Crystals of space group P4/mmm compared by volume per atom and formation energy

We calculate the volume per atom and formation energy of 8 crystals of space group P4/mmm with PBE, using CP2K 2026.2, and collect the results in the table below.

```
crystal    volume per atom (Å³)  formation energy (eV/atom)
LuGa5Co                  17.026                       −0.42
Ca2ZnCdO4                13.223                       −2.00
Ca2ScNbO6                13.223                       −2.99
Pt8Si3Ge                 16.159                       −0.58
Al7Ga                    16.624                        0.01
NaInSe                   32.044                       −0.46
Ti2SnPbO6                12.424                       −2.20
Li2SnPb                  22.322                       −0.28
```

The data show a broad trend in which the volume per atom is larger where the formation energy is higher. Al7Ga departs from this trend: its formation energy is higher than that of NaInSe (0.01 eV/atom against −0.46 eV/atom), yet its volume per atom is smaller (16.624 Å³ against 32.044 Å³).

With 0.01 eV/atom, Al7Ga tops the table in formation energy, and Ca2ScNbO6 comes last with −2.99 eV/atom. Separating the 3 crystals that contain oxygen from the rest gives mean values of formation energy of −2.40 eV/atom and −0.35 eV/atom, respectively.

These calculations leave open whether all the crystals can be made, since some of them are known only from theory.